For 19 crystals of three elements, band gap and mean nearest-neighbour distance were calculated with LDA in CP2K 2026.2 and are given in the table.

\begin{tabular}{lrrr}
\hline
crystal & structure & band gap (eV) & mean nearest-neighbour distance (Å) \\
\hline
ScAlN2 & Cmmm & 2.40 & 1.9211 \\
Zn2SnO4 & Imma & 0.93 & 1.9980 \\
ZnIn2O4 & spinel & 1.27 & 2.0512 \\
ScInO3 & R3c & 2.85 & 2.0559 \\
ScInN2 & Pmc2\_1 & 1.82 & 2.0897 \\
Sc3InN4 & Pmm2 & 1.32 & 2.1122 \\
Ge4Sn3C3 & Cm & 0.00 & 2.1504 \\
Sc5InN6 & C2/m & 0.59 & 2.1787 \\
CoSBr & Pmmn & 0.00 & 2.2528 \\
YAlN2 & P4/mmm & 0.63 & 2.2586 \\
ZrIN & Pmmn & 1.10 & 2.3897 \\
Ga2InAs3 & Pm & 0.00 & 2.4640 \\
TiAl4Co2 & Cm & 0.00 & 2.4675 \\
AlInAs2 & I-42d & 0.80 & 2.4827 \\
Ga3Sb2As & P3m1 & 0.00 & 2.5272 \\
TiAlCu & P3m1 & 0.00 & 2.6197 \\
NaMnAs & P4/nmm & 0.25 & 2.6385 \\
MnBiTe3 & C2/m & 0.00 & 2.7324 \\
SnSb2Te4 & R-3m & 0.00 & 3.0421 \\
\hline
\end{tabular}

A tendency showed between mean nearest-neighbour distance and band gap: as one rose, the other mostly fell. AlInAs2 and Ge4Sn3C3 did not fit the tendency. AlInAs2 had the larger mean nearest-neighbour distance, 2.4827 Å against 2.1504 Å, and still the larger band gap, 0.80 eV against 0.00 eV. The mean nearest-neighbour distance ranged from 1.9211 Å for ScAlN2 to 3.0421 Å for SnSb2Te4.